Calculated band gap and effective electron mass of crystals that contain calcium

We calculated the band gap and effective electron mass of 6 crystals that contain calcium. The method was v2-sregTM. The calculations ran in VASP. These calculations start from structures relaxed with HSE06. The mean atomic mass is not a result of the calculations. It follows from the formula.

| crystal | band gap (eV) | electron mass (mₑ) | mean atomic mass (u) |
|---|---|---|---|
| CaSi2O5 (C2/c) | 5.196 | 0.457 | 22.0 |
| CaSn2O5 (C2/c) | 1.907 | 0.302 | 44.7 |
| CaCu2S2 (P-3m1) | 1.267 | 0.203 | 46.3 |
| CaCu2Te2 (P-3m1) | 1.181 | 0.434 | 84.5 |
| CaCu2Se2 (P-3m1) | 0.902 | 0.132 | 65.0 |
| CaPb2O5 (C2/c) | 0.639 | 0.226 | 66.8 |

CaSi2O5 has the largest band gap, with 5.196 eV. CaPb2O5 has the smallest, with 0.639 eV. Compare the band gap with the mean atomic mass. Where the band gap is larger, the mean atomic mass tends to be lower.

The tendency does not hold for CaCu2Te2 and CaCu2Se2. The band gap of CaCu2Te2 is 1.181 eV, that of CaCu2Se2 is 0.902 eV. The mean atomic mass of CaCu2Te2 is 84.5 u, that of CaCu2Se2 is 65.0 u, so it is higher for CaCu2Te2. Split the table into two groups. The 3 crystals that contain oxygen have a mean band gap of 2.581 eV. The rest have a mean of 1.117 eV. The band gap has no steady trend in the series CaCu2S2 1.267 eV, CaCu2Se2 0.902 eV, CaCu2Te2 1.181 eV. Here one element is replaced by heavier members of its group.